**C-axis Drude plasma energy, basal-plane phonon-limited resistivity at 300 K and basal-plane product of resistivity and mean free path for a set of crystals of space group P6/mmm**

We calculated the c-axis Drude plasma energy, basal-plane phonon-limited resistivity at 300 K and basal-plane product of resistivity and mean free path of 11 crystals of space group P6/mmm with PBEsol in the unnamed plane-wave code and give the results in the table. The mean atomic mass is read off the formula, so it does not depend on the calculations.

| crystal | mean atomic mass (u) | c-axis Drude plasma energy (eV) | basal-plane phonon-limited resistivity at 300 K (μΩ cm) | basal-plane product of resistivity and mean free path (×10⁻¹⁶ Ω m²) |
|---|---|---|---|---|
| AlB2 | 16 | 10.264 | 3.8 | 10.8 |
| MgCu2 | 50 | 8.486 | 4.9 | 7.3 |
| TaB2 | 68 | 9.450 | 9.6 | 5.8 |
| SrAg5 | 104 | 8.026 | 9.7 | 14.5 |
| YCu5 | 68 | 7.495 | 14.3 | 13.7 |
| LaCu2 | 89 | 4.295 | 15.6 | 9.5 |
| BaAu2 | 177 | 3.257 | 15.8 | 19.1 |
| LaPt5 | 186 | 6.103 | 29.8 | 14.1 |
| BaAu5 | 187 | 6.946 | 37.1 | 19.5 |
| LaRh3B2 | 78 | 7.641 | 59.7 | 21.7 |
| BaLi5 | 29 | 4.705 | 78.1 | 31.4 |

The basal-plane product of resistivity and mean free path ranges from 5.8 ×10⁻¹⁶ Ω m² for TaB2 up to 31.4 ×10⁻¹⁶ Ω m² for BaLi5. As a tendency, the crystals with the higher basal-plane phonon-limited resistivities at 300 K are also those with the larger basal-plane products of resistivity and mean free path, with some exceptions. This does not hold for TaB2 against AlB2. With 9.6 μΩ cm its basal-plane phonon-limited resistivity at 300 K is higher than the 3.8 μΩ cm of AlB2, but its basal-plane product of resistivity and mean free path is smaller: 5.8 ×10⁻¹⁶ Ω m² compared with 10.8 ×10⁻¹⁶ Ω m². Taking only the 3 crystals that contain barium, the mean basal-plane product of resistivity and mean free path comes to 23.3 ×10⁻¹⁶ Ω m², against 12.2 ×10⁻¹⁶ Ω m² for the remaining ones.